Calculations with MACE-MPA-0, run in MACE 0.3.16, provide the mean nearest-neighbour distance, minimum optical phonon frequency and density of the 8 crystals that contain lanthanum in the table below.

| crystal | structure | mean nearest-neighbour distance (Å) | min. optical phonon at Γ (cm⁻¹) | density (g/cm³) |
|---|---|---|---|---|
| LaNi2 | cubic Laves | 2.7491 | 90 | 8.57 |
| LaTaPb2O6 | P4/mmm | 2.2647 | −275 | 8.46 |
| LaLu2YO6 | R32 | 2.2008 | −171 | 7.75 |
| LaAl2BiO6 | I-42m | 2.0424 | −120 | 7.39 |
| La4LuYO9 | Cm | 2.3006 | 38 | 6.81 |
| LaAl3Au | I4mm | 2.6803 | 70 | 6.60 |
| CsLaBi | I4/mmm | 3.6177 | 38 | 5.70 |
| La2NiP2Se | P-6m2 | 2.5624 | −87 | 4.26 |

The lowest minimum optical phonon frequency belongs to LaTaPb2O6 (−275 cm⁻¹), the highest minimum optical phonon frequency to LaNi2 (90 cm⁻¹). Crystals with a larger mean nearest-neighbour distance mostly have a higher minimum optical phonon frequency as well. The tendency does not hold for LaTaPb2O6 and LaAl2BiO6. Although LaTaPb2O6 has a larger mean nearest-neighbour distance (2.2647 Å against 2.0424 Å), its minimum optical phonon frequency is lower than that of LaAl2BiO6 (−275 cm⁻¹ against −120 cm⁻¹). Compare LaTaPb2O6 and La4LuYO9: the mean nearest-neighbour distance is 2.2647 Å and 2.3006 Å, nearly equal, while the minimum optical phonon frequency is −275 cm⁻¹ and 38 cm⁻¹. The mean minimum optical phonon frequency is −132 cm⁻¹ among the 4 crystals that contain oxygen, compared with 28 cm⁻¹ among the others. The table lists imaginary frequencies as negative numbers. Any such value shows that the structure, as given, is not stable.